The table lists 11 sheets that contain sulfur. For each one it gives the band gap and effective electron mass. All values were calculated with GLLB-SC in GPAW. Structure relaxation was a separate step. It used another method, r2SCAN+D3(BJ).

| crystal | form | band gap (eV) | electron mass (mₑ) |
|---|---|---|---|
| TiPt2Se4S2 | 2 layers | 0.701 | 1.0 |
| HfPtSe2S2 | single layer | 1.107 | 0.4 |
| Hf2TiS6 | 2 layers | 1.366 | 0.6 |
| SnSeS | 3 layers | 1.395 | 0.4 |
| WMoTe2S2 | 2 layers | 1.714 | 0.5 |
| PtSnSe2S2 | single layer | 2.129 | 0.5 |
| ZrS2 | 3 layers | 2.296 | 0.6 |
| HfS2 | single layer | 2.464 | 0.5 |
| Ga4Se3S | 2 layers | 2.773 | 0.3 |
| Ga2SeS | 2 layers | 2.950 | 0.5 |
| GaS | 4 layers | 2.981 | 0.5 |

- Of all crystals in the table, GaS has the largest band gap (2.981 eV). TiPt2Se4S2 has the smallest band gap (0.701 eV).
- The band gap does not tell you much about the effective electron mass here. We see no clear trend.
- The mean band gap is 2.901 eV for the 3 crystals that contain gallium. It is 1.647 eV for the remaining crystals.